# Comparison of point defects in crystals that contain sulfur by defect formation energy, maximum shift of a host atom and outward shift of the neighbours

The table lists the defect formation energy, maximum shift of a host atom and outward shift of the neighbours of 9 point defects in crystals that contain sulfur, calculated with MACE-MPA-0 in MACE 0.3.16.

| crystal | crystal structure | defect | defect formation energy (eV) | max. shift of a host atom (Å) | mean outward shift of neighbours (Å) |
|---|---|---|---|---|---|
| LiHS | Pcca | S vacancy (site 2 of 2), cell of 47 atoms | 2.438 | 1.594 | −1.59 |
| LiZnPS4 | I-4 | Zn-on-P antisite, cell of 35 atoms | 2.514 | 0.232 | 0.22 |
| Cd8SeS7 | Cmmm | Cd vacancy (site 4 of 4), cell of 31 atoms | 2.146 | 0.197 | 0.15 |
| Sn4Pb2Se3S3 | Pm | Sn vacancy (site 1 of 4), cell of 23 atoms | 0.674 | 0.197 | 0.11 |
| Zn2SeS | P-4m2 | Zn vacancy, cell of 31 atoms | 2.676 | 0.196 | −0.09 |
| CsSb2S4 | P-1 | S vacancy (site 4 of 4), cell of 27 atoms | 1.305 | 0.174 | 0.04 |
| GaInS3 | R3c | Ga-on-In antisite, cell of 40 atoms | 0.187 | 0.140 | −0.10 |
| CuIrGeS4 | Imma | Ir-on-Ge antisite, cell of 28 atoms | −0.255 | 0.095 | −0.07 |
| Sn4Se7S | – | S-on-Se antisite (site 4 of 7), sheet, cell of 36 atoms | −0.023 | 0.025 | −0.01 |

No crystal in the table exceeds the Zn vacancy in Zn2SeS in defect formation energy, at 2.676 eV, and none falls below the Ir-on-Ge antisite in CuIrGeS4, at −0.255 eV. Crystals with a higher defect formation energy tend to have a larger maximum shift of a host atom as well. Compared with the S vacancy in LiHS, the Zn vacancy in Zn2SeS has a higher defect formation energy (2.676 eV against 2.438 eV) but a smaller maximum shift of a host atom (0.196 Å against 1.594 Å), contrary to the trend.